LAMMPS calculations with rigid-ion Morse gave the density and mean nearest-neighbour distance of the 18 crystals of three elements in the table. The mean atomic mass is taken from the formula, not computed.

| crystal | structure | mean atomic mass (u) | density (g/cm³) | mean nearest-neighbour distance (Å) |
|---|---|---|---|---|
| SiGeO4 | Fmmm | 27.5 | 2.328 | 1.644 |
| TiSiO4 | F222 | 23.3 | 2.376 | 1.661 |
| ZnSiO3 | Ibam | 28.3 | 3.342 | 1.671 |
| SnSiO4 | I4_1/amd | 35.1 | 5.428 | 1.678 |
| ZnSiO3 | R3m | 28.3 | 5.009 | 1.777 |
| Zn2SiO4 | I4/mmm | 31.8 | 5.560 | 1.827 |
| Ti3SnO8 | Immm | 32.5 | 4.981 | 1.966 |
| ZnCoO2 | P-4m2 | 39.1 | 5.486 | 1.969 |
| Mg3ZnO4 | P-43m | 25.3 | 3.498 | 1.974 |
| MgCo7O8 | P3m1 | 35.3 | 4.890 | 1.981 |
| CaFe2O4 | Cmcm | 30.8 | 4.964 | 2.020 |
| ZrSnO4 | Pmma | 45.7 | 6.106 | 2.064 |
| Mg4Zn3O7 | Cm | 29.0 | 5.158 | 2.096 |
| Ba2Sn3O8 | C2/m | 58.4 | 5.928 | 2.130 |
| Mg4MnO5 | R-3m | 23.2 | 3.935 | 2.134 |
| BaTiO3 | cubic perovskite | 46.6 | 6.039 | 2.167 |
| BaSnO3 | cubic perovskite | 60.8 | 7.191 | 2.234 |
| Ca3MnO4 | C2/m | 29.9 | 3.821 | 2.323 |

On the whole, the mean atomic mass is higher for crystals whose density is higher. Not every pair fits. Although the density of Mg4Zn3O7 is higher than that of MgCo7O8 (5.158 g/cm³, 4.890 g/cm³), its mean atomic mass, 29.0 u, is lower than the 35.3 u of MgCo7O8.

MgCo7O8 has the heavier atoms but is still the less dense of the two, because its atoms take up more room: 11.988 Å³ per atom against 9.322 Å³ for Mg4Zn3O7. Of all entries, BaSnO3 reaches the highest density, 7.191 g/cm³, while SiGeO4 has the lowest density, 2.328 g/cm³.